### Minimum optical phonon frequency and maximum zone-centre phonon frequency without LO shift for a set of crystals that contain carbon

Calculated minimum optical phonon frequency and maximum zone-centre phonon frequency without LO shift are given for 7 crystals that contain carbon. The calculations used non-SCC DFTB and were run in DFTB+. Mean atomic masses follow from the formula of each crystal and are not results of the calculations.

| crystal | mean atomic mass (u) | min. optical phonon at Γ (cm⁻¹) | max. phonon at Γ, no LO shift (cm⁻¹) |
|---|---|---|---|
| SiC (wurtzite) | 20 | 273.94 | 784.5 |
| SiC (P6_3mc) | 20 | 202.74 | 800.3 |
| SiC (R3m) | 20 | 102.63 | 802.5 |
| SiC (P3m1) | 20 | 172.80 | 802.6 |
| SiC (Amm2) | 20 | 252.82 | 906.5 |
| SiC2 (P3m1) | 17 | 252.32 | 1138.0 |
| SiC2 (P-3m1) | 17 | 225.99 | 1164.2 |

The minimum optical phonon frequency ranges from 102.63 cm⁻¹ for SiC (R3m) to 273.94 cm⁻¹ for SiC (wurtzite). Within this set, the mean atomic mass does not follow the minimum optical phonon frequency in any evident way.